The table below gives the outward shift of the neighbours, defect formation energy and maximum shift of a host atom of 7 point defects in crystals that contain oxygen, calculated with r2SCAN+rVV10 in VASP.

| crystal | crystal structure | defect | mean outward shift of neighbours (Å) | defect formation energy (eV) | max. shift of a host atom (Å) |
|---|---|---|---|---|---|
| CdH2O2 | P-3m1 | O vacancy, cell of 29 atoms | −1.169 | 3.654 | 1.17 |
| NiH2O2 | P-3m1 | O vacancy, cell of 44 atoms | −1.056 | 3.664 | 1.06 |
| SnO | P4/nmm | Sn vacancy, cell of 31 atoms | 0.201 | −0.988 | 0.20 |
| MgO | rock salt | Mg vacancy, cell of 31 atoms | 0.091 | 3.207 | 0.09 |
| GeSnO2 | P4/nmm | O vacancy (next to 4 Ge), cell of 31 atoms | 0.004 | 4.414 | 0.08 |
| CrClO | Pmmn | O vacancy, cell of 23 atoms | −0.008 | 5.400 | 0.06 |
| Hf2SiSnO8 | I-4m2 | Sn-on-Hf antisite (8-fold site), cell of 24 atoms | 0.006 | 6.717 | 0.05 |

The largest maximum shift of a host atom in the table belongs to the O vacancy in CdH2O2 (1.17 Å). The smallest maximum shift of a host atom belongs to the Sn-on-Hf antisite in Hf2SiSnO8 (0.05 Å). The defect formation energy and the maximum shift of a host atom broadly move in opposite directions: entries whose defect formation energy is higher mostly have a maximum shift of a host atom that is smaller. The O vacancy in CdH2O2 and the Sn vacancy in SnO illustrate an exception: the defect formation energy of the O vacancy in CdH2O2 (3.654 eV) is higher than that of the Sn vacancy in SnO (−0.988 eV), but the maximum shift of a host atom of the O vacancy in CdH2O2 (1.17 Å) is larger than that of the Sn vacancy in SnO (0.20 Å). Averaged over the 3 crystals that contain tin, the maximum shift of a host atom is 0.11 Å. For the remaining crystals the average is 0.59 Å.